## Results for crystals with the Heusler structure: volume per atom and elastic constant C11

For 17 crystals with the Heusler structure, the volume per atom and elastic constant C11 were computed at the MACE-MPA-0 level with MACE 0.3.16. The table gives the results.

| crystal | volume per atom (Å³) | C11 (GPa) |
|---|---|---|
| MnNi2Ge | 12.3 | 160 |
| Al2CuRh | 13.3 | 186 |
| MnW2Si | 13.7 | 191 |
| Zn2RhRu | 13.9 | 207 |
| Ni2MoSn | 14.2 | 185 |
| Zn2CuAu | 14.7 | 112 |
| NbNiMo2 | 15.0 | 242 |
| FePd2Pt | 15.2 | 143 |
| MnRh2Sn | 15.6 | 197 |
| TaAgRu2 | 15.7 | 278 |
| ZrCu2Au | 15.8 | 152 |
| AuPd2Sn | 17.4 | 111 |
| Mg2AgAu | 18.1 | 81 |
| Mg2AuAs | 19.0 | 84 |
| AgAuHg2 | 20.3 | 54 |
| Li2LaSn | 21.5 | 109 |
| NaGa2Cd | 21.7 | 38 |

NaGa2Cd reaches the largest volume per atom in the table (21.7 Å³), while MnNi2Ge has the smallest (12.3 Å³). Crystals with a larger volume per atom mostly have a lower elastic constant C11. TaAgRu2 and MnNi2Ge go against this tendency. TaAgRu2 has the larger volume per atom (15.7 Å³ against 12.3 Å³), yet its elastic constant C11, 278 GPa, is higher than that of MnNi2Ge, 160 GPa. Another exception appears for NbNiMo2 and Al2CuRh. The volume per atom of NbNiMo2 is larger (15.0 Å³ against 13.3 Å³), while its elastic constant C11 of 242 GPa is higher than the 186 GPa of Al2CuRh. Among the 3 crystals that contain nickel, the volume per atom averages 13.8 Å³. Outside this group the average is 16.9 Å³. With volumes per atom of 15.0 Å³ and 15.2 Å³, NbNiMo2 and FePd2Pt are close in volume per atom. Their elastic constants C11 differ clearly, at 242 GPa and 143 GPa.